Crystals of space group P-4m2: formation energy and density of states near the Fermi level

We calculated the formation energy and density of states near the Fermi level of 13 crystals of space group P-4m2 with PBE in GPAW 26.7.0, and the results are listed below.

| crystal | formation energy (eV/atom) | DOS within 0.2 eV of the Fermi level (states/eV per atom) |
|---|---|---|
| Ti2Al3Co3 | -0.339 | 0.981 |
| Ga2Fe3Mo3C2 | 0.025 | 0.826 |
| Li2VS2 | -0.951 | 0.393 |
| Co2PCl | 0.033 | 1.189 |
| RbScCuN2 | -0.383 | 0.518 |
| Cu2BrN | 0.439 | 0.587 |
| Fe3Co3Pt2 | -0.091 | 0.972 |
| Zr3Ti3In2C2 | -0.557 | 0.659 |
| PbC3 | 1.590 | 0.375 |
| Mg2CuAgAs2 | -0.294 | 0.074 |
| NaW7 | 0.634 | 0.640 |
| Pb3C | 0.817 | 0.542 |
| TiNbO4 | -2.648 | 0.653 |

- The formation energy ranges from -2.648 eV/atom for TiNbO4 up to 1.590 eV/atom for PbC3.
- Sorting by formation energy leaves the density of states near the Fermi level scattered without a clear pattern.
- Taking the 3 crystals that contain titanium on their own, their formation energy averages -1.181 eV/atom. For the remaining crystals the mean is 0.182 eV/atom.